### Table of minimum direct gap, ionisation energy and electron affinity for single layers that contain chlorine

Calculated values of the minimum direct gap, ionisation energy and electron affinity for 8 single layers that contain chlorine are collected in the table. The calculations used PBE in CP2K 2026.2.

| crystal | minimum direct gap (eV) | ionisation energy (eV) | electron affinity (eV) |
|---|---|---|---|
| CaCl2 | 6.112 | 8.40 | 2.53 |
| MgCl2 | 5.844 | 8.78 | 2.94 |
| LuYCl6 | 5.141 | 8.37 | 3.28 |
| YCl3 | 5.060 | 8.47 | 3.44 |
| YClO | 5.043 | 7.59 | 2.54 |
| PbCl2 | 3.655 | 7.48 | 4.44 |
| BiClO | 3.054 | 7.76 | 5.22 |
| CdGeCl6 | 2.461 | 7.83 | 5.42 |

A larger minimum direct gap mostly goes with a smaller electron affinity in this table. The tendency does not hold for LuYCl6 and YClO: LuYCl6 has the larger minimum direct gap, 5.141 eV against 5.043 eV, but a larger electron affinity, 3.28 eV against 2.54 eV. Averaged over the 3 crystals that contain yttrium, the electron affinity is 3.09 eV, compared with 4.11 eV for the rest.